## Table of degree of spin polarisation near the Fermi level, net spin moment per atom, lattice parameter a and density for crystals with the rock-salt structure

Each of the 10 crystals with the rock-salt structure in the table was calculated with r2SCAN in VASP, and the columns give the degree of spin polarisation near the Fermi level, net spin moment per atom, lattice parameter a and density that came out.

| crystal | degree of spin polarisation (%) | net moment per atom (μB) | a (Å) | density (g/cm³) |
|---|---|---|---|---|
| HoBi | 74.92 | 1.963 | 6.3266 | 9.81 |
| TmSb | 86.78 | 0.846 | 6.2074 | 8.07 |
| TbTe | 88.56 | 2.837 | 6.2518 | 7.79 |
| TbAs | 66.02 | 2.998 | 5.8487 | 7.76 |
| HoP | 24.72 | 1.994 | 5.6415 | 7.25 |
| DyP | 97.41 | 2.491 | 5.6679 | 7.06 |
| NdSe | 83.20 | 1.813 | 6.0165 | 6.81 |
| CrTe | 100.00 | 2.000 | 5.7345 | 6.33 |
| VO | 64.43 | 1.462 | 4.1705 | 6.13 |
| NdS | 78.37 | 1.778 | 5.7739 | 6.08 |

The lattice parameter a spans the range from 4.1705 Å for VO to 6.3266 Å for HoBi. Crystals with a higher density tend to have a larger lattice parameter a as well, though this is not a strict rule. The tendency does not hold for HoP and NdS. The density of HoP is higher, 7.25 g/cm³ compared with 6.08 g/cm³, but its lattice parameter a, 5.6415 Å, is smaller than that of NdS, 5.7739 Å. The density of VO (6.13 g/cm³) is very close to that of NdS (6.08 g/cm³), while the lattice parameter a is clearly different: 4.1705 Å for VO and 5.7739 Å for NdS.